For each of 7 films with (110) faces the table gives ionisation energy and mean nearest-neighbour distance from vdW-DF-cx calculations run in SIESTA 5.4.2.

| crystal | crystal structure | film | ionisation energy (eV) | mean nearest-neighbour distance (Å) |
|---|---|---|---|---|
| LiAlF4(110) | P-43m | 5.9 Å | 9.76 | 1.7375 |
| ZnSnP2(110) | I-42d | 6.0 Å | 5.07 | 2.4216 |
| Cu2Ag3Cl5(110) | – | 10 Å, Cu at the surface | 5.64 | 2.5209 |
| Ag3Au2Cl5(110) | – | 10 Å, Au at the surface | 5.63 | 2.7244 |
| CaZnTe2(110) | – | 9 Å, Zn at the surface | 5.41 | 2.8598 |
| CaMgTe2(110) | – | 9 Å, Mg at the surface | 4.89 | 2.9414 |
| CaTe(110) | – | 9 Å, Ca at the surface | 4.19 | 3.0679 |

The mean nearest-neighbour distance is largest for CaTe(110) (3.0679 Å) and smallest for LiAlF4(110) (1.7375 Å). A larger mean nearest-neighbour distance generally goes with a lower ionisation energy here, though not in every case. The tendency fails for Ag3Au2Cl5(110) compared with ZnSnP2(110). Its mean nearest-neighbour distance is larger (2.7244 Å against 2.4216 Å), but its ionisation energy is higher (5.63 eV against 5.07 eV).